### Results for crystals with the half-Heusler structure: lattice parameter a and elastic constant C12

Here we have 8 crystals with the half-Heusler structure. Their lattice parameter a and elastic constant C12 were computed with PET-OMat-S, using UPET.

| crystal | a (Å) | C12 (GPa) |
|---|---|---|
| DyPtBi | 6.739 | 58.15 |
| HfAlCu | 5.986 | 67.17 |
| HfTiSi | 6.287 | 92.79 |
| VRuSi | 5.711 | 159.06 |
| AlCuAg | 5.918 | 82.03 |
| MgInSb | 7.098 | 44.23 |
| RuMoSi | 5.805 | 178.57 |
| VCoSi | 5.420 | 128.02 |

If you compare crystals two at a time, the one with the higher elastic constant C12 mostly has the smaller lattice parameter a. Look at RuMoSi and VCoSi to see that the rule is not strict: RuMoSi has a higher elastic constant C12 (178.57 GPa against 128.02 GPa), but a larger lattice parameter a (5.805 Å against 5.420 Å). Looking at the lattice parameter a, MgInSb sits at the top with 7.098 Å, while VCoSi is at the bottom with 5.420 Å.